**Calculated basal-plane Drude plasma energy, bulk modulus, mean nearest-neighbour distance and c-axis product of resistivity and mean free path for crystals of space group P-6m2**

The table below lists the basal-plane Drude plasma energy, bulk modulus, mean nearest-neighbour distance and c-axis product of resistivity and mean free path of 13 crystals of space group P-6m2, all calculated with PBEsol in VASP.

```
crystal,basal-plane Drude plasma energy (eV),bulk modulus (GPa),mean nearest-neighbour distance (Å),c-axis product of resistivity and mean free path (×10⁻¹⁶ Ω m²)
Zn3Pt,6.446,129,2.65,9.33
HfTiN2,3.374,283,2.19,8.32
CuRu5,7.457,298,2.60,10.72
ZrTiN2,3.466,272,2.18,8.09
Cu2SnBi,7.980,87,2.61,11.60
Ag2AuPd,7.508,151,2.81,13.14
TaMoN2,5.274,365,2.17,8.14
Nb2WCN2,3.107,340,2.18,141.57
PtRu5,7.803,335,2.61,7.87
TaMo2CN2,4.310,372,2.18,13.12
NiIrRu2,6.602,322,2.57,6.39
InPd2Sb,7.311,121,2.72,18.72
Al3Ag,8.733,92,2.80,7.86
```

There is a general tendency for the mean nearest-neighbour distance to be smaller when the bulk modulus is higher, but it is a tendency, not a strict rule. Compare Ag2AuPd with Cu2SnBi. Although Ag2AuPd has the higher bulk modulus, 151 GPa against 87 GPa, its mean nearest-neighbour distance of 2.81 Å is larger than that of Cu2SnBi, 2.61 Å.